I used the unnamed code with r2SCAN+rVV10 to calculate the lattice parameter a and band gap of 6 crystals of space group R-3m. The table collects the results. The mean atomic mass is listed for reference and follows from the formula alone.

| crystal | a (Å) | band gap (eV) | mean atomic mass (u) |
|---|---|---|---|
| NiCl2 | 3.45 | 2.2 | 43 |
| CoCl2 | 3.52 | 1.5 | 43 |
| As | 3.76 | 0.0 | 75 |
| Bi2Te2Se | 4.30 | 0.5 | 150 |
| Sb | 4.33 | 0.0 | 122 |
| PbI2 | 4.56 | 2.6 | 154 |

Knowing the mean atomic mass of a crystal in this table tells little about its band gap.